Given below are mean nearest-neighbour distance, electronic permittivity and static permittivity of 7 crystals that contain phosphorus, as calculated with PBE using VASP 6.6.1.

```
crystal      structure  mean nearest-neighbour distance (Å)  electronic relative permittivity  static relative permittivity
AlGaInP3          Imm2                               2.4218                              10.0                         12.68
Mg4PBr5          P-62m                               2.5798                               3.8                         12.20
Al2InP3           Pmm2                               2.4132                               9.0                         11.56
TaNbP2O10         P4mm                               1.6121                               4.0                         11.55
BaNa2MgPNO8         P3                               1.7340                               2.9                         11.53
Na3PS4         P-42_1c                               2.3698                               4.1                          9.80
SiPN3             Amm2                               1.6709                               4.3                          8.92
```

The mean nearest-neighbour distance ranges from 1.6121 Å for TaNbP2O10 to 2.5798 Å for Mg4PBr5. A tendency is seen: as the static permittivity rises, the mean nearest-neighbour distance mostly rises with it. The trend is not followed by TaNbP2O10 and Na3PS4. The static permittivity of TaNbP2O10 is higher (11.55, against 9.80 for Na3PS4), while the mean nearest-neighbour distance of TaNbP2O10, at 1.6121 Å, is smaller than the 2.3698 Å of Na3PS4. Similar static permittivity does not imply similar mean nearest-neighbour distance, as shown by Al2InP3 (11.56, 2.4132 Å) and BaNa2MgPNO8 (11.53, 1.7340 Å).